Crystals that contain potassium: shear modulus, Debye temperature and mean nearest-neighbour distance

Each of the 18 crystals that contain potassium below appears with its shear modulus, Debye temperature and mean nearest-neighbour distance, computed with PBEsol in VASP.

```
crystal            shear modulus (GPa)  elastic Debye temperature (K)  mean nearest-neighbour distance (Å)
RbKBr2 (P4/mmm)                   7.44                          152.6                               3.3575
K2IF (P4/mmm)                     8.15                          177.0                               3.2562
K3BrCl2 (I4/mmm)                  9.26                          208.8                               3.1295
KSn2AsBr2 (P-6m2)                13.29                          180.1                               3.0694
K2LaAlTe4 (C2/m)                 15.73                          188.9                               3.0647
K2Mg2SbAs (Imma)                 16.31                          246.9                               3.0106
KNaCl2 (P4/mmm)                  11.66                          263.4                               2.9886
K4Mg4SbAs3 (I4mm)                17.74                          265.2                               2.9792
K4H3Cl (Pm-3m)                   10.57                          289.5                               2.9481
K2AuAs (Cmcm)                    11.02                          160.2                               2.9190
CsK3H4 (Pm-3m)                    9.46                          238.0                               2.9186
K2AlInTe4 (I-42m)                12.28                          167.8                               2.9047
K2PdAs2 (Cmcm)                   12.33                          191.8                               2.8106
KAg3Cl4 (Pm-3m)                  10.64                          179.6                               2.8070
KSrIn3P4 (P-43m)                  8.60                          165.9                               2.7515
K2IBrO6 (R3m)                    15.06                          257.7                               1.9796
RbKTc2O8 (I-4)                   10.16                          216.8                               1.9014
KClO3 (R3m)                      10.74                          269.6                               1.7697
```

- Among these crystals, the largest mean nearest-neighbour distance belongs to RbKBr2, at 3.3575 Å, and the smallest to KClO3, at 1.7697 Å.
- Sorting the entries by mean nearest-neighbour distance gives no recognizable pattern in the Debye temperature.
- With almost equal mean nearest-neighbour distance, 3.0647 Å for K2LaAlTe4 and 3.0106 Å for K2Mg2SbAs, the two differ clearly in Debye temperature: 188.9 K against 246.9 K.